Here we gather the calculated surface energy and mean nearest-neighbour distance of 13 films with (101) faces. Every value was obtained with EAM using LAMMPS 22 Jul 2025.

```
crystal,crystal structure,film,surface energy (J/m²),mean nearest-neighbour distance (Å)
Zr2Al(101),I4/mcm,4.2 Å,1.21,2.9203
Ti2Ag(101),I4/mmm,11.4 Å,1.36,2.8444
TiAu4(101),I4/m,16.9 Å,1.17,2.8154
TiAl(101),P4/mmm,13.9 Å,1.15,2.8103
Ta3WMo2(101),P4/mmm,9.1 Å,2.57,2.7468
Ta2Mo5(101),I4/mmm,9.4 Å,2.54,2.7296
TiMo5(101),P4/mmm,9.0 Å,2.32,2.7032
Zr2Ni(101),I4/mcm,10.0 Å,1.90,2.6697
PdPt(101),P4/mmm,9.1 Å,1.90,2.6638
Al4CuPt(101),P4/mmm,6.7 Å,0.61,2.5575
Al3Cu2(101),I4/mmm,8.2 Å,1.39,2.5424
Al2Cu(101),I4/mcm,3.8 Å,1.30,2.5312
NiMo2(101),I4/mcm,5.5 Å,2.25,2.4923
```

The two ends of the table in surface energy are Ta3WMo2(101), with 2.57 J/m², and Al4CuPt(101), with 0.61 J/m², the former having the highest surface energy and the latter the lowest surface energy. For this set of crystals, the surface energy and the mean nearest-neighbour distance vary largely independently of one another. A mean surface energy of 2.42 J/m² is found for the 4 crystals that contain molybdenum, against 1.33 J/m² for all the rest.